**Minimum direct gap and mean nearest-neighbour distance for crystals that contain germanium**

Below are the minimum direct gap and mean nearest-neighbour distance of 14 crystals that contain germanium. These were computed, not measured. We used PBEsol as run in GPAW 26.7.0.

| crystal | structure | minimum direct gap (eV) | mean nearest-neighbour distance (Å) |
|---|---|---|---|
| ZrTiGe2O6 | I4mm | 2.5 | 1.94 |
| Si4GeSn | I-4m2 | 0.2 | 2.42 |
| Ba2GeTe3 | P-3m1 | 0.5 | 3.29 |
| ZrSi2GeO8 | C2/m | 3.0 | 1.83 |
| Sr3GeS | P3m1 | 0.6 | 3.02 |
| ZrGeO4 | P4/nbm | 3.6 | 1.87 |
| ZnGeP2 | I-42d | 1.2 | 2.34 |
| Ag2GePbO4 | Ama2 | 1.4 | 1.98 |
| GePbO2 | Cmc2_1 | 1.7 | 1.99 |
| ZrHf2GeO8 | Amm2 | 2.6 | 1.97 |
| Ge6Te5S | P1 | 0.6 | 2.71 |
| Al4GeSb2Se | I-42m | 0.7 | 2.53 |
| HfGeSn2As4 | Cm | 0.6 | 2.51 |
| ZnCu2GeSe2S2 | Pmn2_1 | 0.2 | 2.30 |

The mean nearest-neighbour distance ranged from 1.83 Å for ZrSi2GeO8 to 3.29 Å for Ba2GeTe3. A larger minimum direct gap generally went with a smaller mean nearest-neighbour distance. This was a tendency, not a strict rule. Al4GeSb2Se went against this. Its minimum direct gap was larger than that of ZnCu2GeSe2S2 (0.7 eV against 0.2 eV). Yet its mean nearest-neighbour distance was larger: 2.53 Å against 2.30 Å.